**Data for crystals of four elements: density of states near the Fermi level, maximum atomic spin moment, volume per atom and degree of spin polarisation near the Fermi level**

Listed here are the density of states near the Fermi level, maximum atomic spin moment, volume per atom and degree of spin polarisation near the Fermi level of 10 crystals of four elements, each value calculated with r2SCAN in the unnamed code.

\begin{tabular}{lrrrr}
\hline
crystal & DOS within 0.2 eV of the Fermi level (states/eV per atom) & max. spin moment of an atom (μB) & volume per atom (Å³) & degree of spin polarisation (\%) \\
\hline
CdCu2SnO4 (P-3m1) & 0.34 & 0.2 & 14.407 & 65 \\
HfTiNbO6 (Imm2) & 0.53 & 0.4 & 10.116 & 100 \\
Sr2MgReO6 (Fm-3m) & 0.32 & 0.5 & 12.251 & 99 \\
LaY2TiO6 (P3m1) & 0.23 & 0.7 & 13.284 & 100 \\
Sr2TiRuO6 (P4/mmm) & 0.13 & 1.1 & 12.041 & 90 \\
Sr2ZrRuO6 (P4/mmm) & 0.20 & 1.2 & 13.256 & 88 \\
MnCu3Se2S2 (Cmm2) & 0.33 & 2.7 & 20.683 & 96 \\
MnTlCuN2 (P-4m2) & 0.35 & 3.0 & 16.459 & 47 \\
SrLaFe2O5 (P4/mmm) & 0.23 & 3.7 & 13.032 & 62 \\
MnInNiRh (Pmmm) & 0.31 & 4.1 & 14.642 & 16 \\
\hline
\end{tabular}

As a rule, the degree of spin polarisation near the Fermi level falls as the maximum atomic spin moment rises in this table, though not in every case. I note LaY2TiO6 and CdCu2SnO4 as one departure from the rule. The maximum atomic spin moment of LaY2TiO6 (0.7 μB) is larger than that of CdCu2SnO4 (0.2 μB), and still its degree of spin polarisation near the Fermi level, 100 %, is higher than 65 %. Of the crystals listed, MnInNiRh has the largest maximum atomic spin moment (4.1 μB) and CdCu2SnO4 the smallest maximum atomic spin moment (0.2 μB). For the crystals that contain oxygen, 7 in all, the maximum atomic spin moment averages 1.1 μB, while the others average 3.3 μB.